## Data set on crystals that contain molybdenum, with basal-plane product of resistivity and mean free path, minimum optical phonon frequency and basal-plane Drude plasma energy

PBEsol calculations in Quantum ESPRESSO gave the basal-plane product of resistivity and mean free path, minimum optical phonon frequency and basal-plane Drude plasma energy listed here for 10 crystals that contain molybdenum.

```
crystal  structure  basal-plane product of resistivity and mean free path (×10⁻¹⁶ Ω m²)  min. optical phonon at Γ (cm⁻¹)  basal-plane Drude plasma energy (eV)
TaMo2    CdI2 type                                                                  7.7                              166                                  7.53
TiAl2Mo     I4/mmm                                                                 12.3                              198                                  4.45
MoN        WC type                                                                  6.1                              510                                  7.35
HfMoSi        P3m1                                                                 11.0                              127                                  4.52
MoSi2       I4/mmm                                                                 58.7                              279                                  2.22
TiMoN         P3m1                                                                 11.8                              201                                  4.79
HfMoC         P3m1                                                                 17.3                              130                                  2.54
RuMoSiC       P3m1                                                                  8.3                              102                                  4.30
W2Mo     CdI2 type                                                                  7.4                              160                                  7.90
RuMo          R-3m                                                                  4.1                              114                                  9.32
```

No clear relation between basal-plane product of resistivity and mean free path and minimum optical phonon frequency was found in this table. In minimum optical phonon frequency, the table spanned 102 cm⁻¹ (RuMoSiC) to 510 cm⁻¹ (MoN).